We look at 10 films with (100) faces in this table. The columns hold the density of states near the Fermi level and work function. Every value was calculated with SIESTA 5.4.2 using AM05. Keep in mind where the structures come from. They were relaxed earlier with PBEsol.

| crystal | crystal structure | film | DOS within 0.2 eV of the Fermi level (states/eV per atom) | work function (eV) |
|---|---|---|---|---|
| Ag3Sn(100) | Pmmn | 9.5 Å | 0.26 | 4.34 |
| LuNi2B2C(100) | I4/mmm | 5.1 Å | 0.51 | 3.90 |
| WP2(100) | C2/m | 7.4 Å | 0.50 | 4.64 |
| AgAuPdSn(100) | Pmn2_1 | 7.0 Å | 0.49 | 4.63 |
| SiC(100) | Ama2 | 5.7 Å | 0.34 | 4.47 |
| La3Sc(100) | Imm2 | 3.6 Å | 2.67 | 1.75 |
| Ti2Pd(100) | I4/mmm | 6.2 Å | 1.16 | 3.11 |
| WMoSi4(100) | C2/m | 3.9 Å | 1.14 | 4.34 |
| Ti2N(100) | I4_1/amd | 6.2 Å | 0.56 | 2.73 |
| NbMo(100) | Cmmm | 9.6 Å | 1.24 | 3.20 |

A rough rule holds in this set. A larger work function tends to come with a lower density of states near the Fermi level. Treat it as a tendency only. Not every pair follows the trend. For WP2(100) the work function is 4.64 eV and the density of states near the Fermi level is 0.50 states/eV per atom. For Ag3Sn(100) they are 4.34 eV and 0.26 states/eV per atom. So WP2(100) has the larger work function, but its density of states near the Fermi level is higher. For La3Sc(100) the density of states near the Fermi level is 2.67 states/eV per atom. No crystal in the table goes above that. For Ag3Sn(100) it is 0.26 states/eV per atom, and none goes below.